# Phonon-limited electron mobility at 300 K and volume per atom in crystals of space group R3m, calculated values

r2SCAN calculations in VASP 6.6.1 supply the phonon-limited electron mobility at 300 K and volume per atom for the 14 crystals of space group R3m of this table. Mobilities combine HSE06 bands (VASP) with GGA electron–phonon couplings (Quantum ESPRESSO).

| crystal | electron mobility at 300 K (cm²/(V s)) | volume per atom (Å³) |
|---|---|---|
| BaSbH | 57.8 | 30.802 |
| InAsO3 | 59.3 | 15.627 |
| SrAsH | 64.6 | 22.406 |
| Ba2AuN | 117.2 | 28.073 |
| YScIn2N4 | 202.4 | 12.854 |
| Ga2O3 | 213.3 | 10.264 |
| MgGaInO4 | 250.8 | 11.651 |
| ZnO | 366.3 | 11.885 |
| Al2AsP | 482.1 | 21.637 |
| MgZnTe2 | 674.8 | 31.067 |
| Al2GaInN4 | 874.7 | 11.905 |
| ZnAlAsSe | 1044.8 | 22.758 |
| AlCdSbSe | 1121.6 | 29.054 |
| InCdPS | 1202.6 | 25.615 |

Of the crystals listed, InCdPS has the highest phonon-limited electron mobility at 300 K, at 1202.6 cm²/(V s), and BaSbH the lowest, at 57.8 cm²/(V s). No clear link between the volume per atom and the phonon-limited electron mobility at 300 K appears in these data. For the 4 crystals that contain aluminium, the mean phonon-limited electron mobility at 300 K comes to 880.8 cm²/(V s). For the others it comes to 320.9 cm²/(V s). A near match in volume per atom (30.802 Å³ for BaSbH, 31.067 Å³ for MgZnTe2) comes with a clear gap in phonon-limited electron mobility at 300 K (57.8 cm²/(V s) against 674.8 cm²/(V s)).